Results for crystals that contain tantalum: minimum optical phonon frequency and electronic permittivity

We report the minimum optical phonon frequency and electronic permittivity of 9 crystals that contain tantalum. All values were computed with PBEsol in Quantum ESPRESSO 7.5.

```
crystal       structure  min. optical phonon at Γ (cm⁻¹)  electronic relative permittivity
TaAgO3             R-3c                            56.52                               6.8
Ba2TaAlO6        P4/mmm                           105.99                               5.0
TaFeSb     half-Heusler                           184.55                              21.0
TaCu3Se4          P-43m                            73.81                               7.6
TaIrGe     half-Heusler                           181.28                              18.4
Ba2LaTaO6          Pmm2                            34.89                               4.2
Ba2TaBiO6           R-3                            21.44                               5.6
TaNbO5           Pmc2_1                            53.80                               4.2
Ba2LaTaO6           R-3                            30.53                               4.7
```

Crystals with a higher electronic permittivity tend to have a higher minimum optical phonon frequency. The trend is not strict. An exception appears for Ba2TaBiO6 and TaNbO5. Their electronic permittivities are 5.6 and 4.2, so the electronic permittivity of Ba2TaBiO6 is higher. Their minimum optical phonon frequencies are 21.44 cm⁻¹ and 53.80 cm⁻¹, so the minimum optical phonon frequency of Ba2TaBiO6 is lower. TaAgO3 and Ba2TaAlO6 form one more exception. The higher electronic permittivity belongs to TaAgO3 (6.8, compared with 5.0 for Ba2TaAlO6). The minimum optical phonon frequency of TaAgO3, at 56.52 cm⁻¹, is lower than the 105.99 cm⁻¹ found for Ba2TaAlO6. TaFeSb has the highest minimum optical phonon frequency in the table, at 184.55 cm⁻¹. Ba2TaBiO6 has the lowest, at 21.44 cm⁻¹.

These calculations do not show whether all of these crystals can be made. Some exist only on paper.